Films that contain silicon: minimum direct gap and electron affinity

For each of 10 films that contain silicon the table gives minimum direct gap and electron affinity from LDA calculations run in GPAW 26.7.0. All crystal structures had been relaxed with r2SCAN before these calculations.

| crystal | crystal structure | film | minimum direct gap (eV) | electron affinity (eV) |
|---|---|---|---|---|
| SiGeO4(010) | Cmmm | 12.3 Å | 2.287 | 5.680 |
| Si4GeSn(11-20) | P3m1 | 4.0 Å, H-capped | 1.927 | 3.235 |
| Si3N4(0001) | P6_3/m | 5.9 Å | 2.330 | 4.066 |
| SiO2(0001) | P3_221 | 10.9 Å | 4.000 | 4.436 |
| Al2SiGeO7(010) | Cm | 3.9 Å | 1.031 | 4.824 |
| MgSiO3(001) | C2/c | 7.4 Å | 3.321 | 3.066 |
| SiGe2(100) | C2/m | 5.9 Å, H-capped | 1.523 | 3.046 |
| Si3Ge(010) | Pmc2_1 | 20.1 Å, H-capped | 0.465 | 3.953 |
| CuSiAsS(11-20) | R3m | 3.8 Å | 1.296 | 4.280 |
| SiGe(010) | Cm | 5.9 Å, H-capped | 1.434 | 3.264 |

No crystal in the table exceeds SiGeO4(010) in electron affinity (5.680 eV), and none falls below SiGe2(100) (3.046 eV). No consistent trend links electron affinity and minimum direct gap in these data. If the table is split, the 4 crystals that contain oxygen come to a mean electron affinity of 4.502 eV, the rest to 3.641 eV.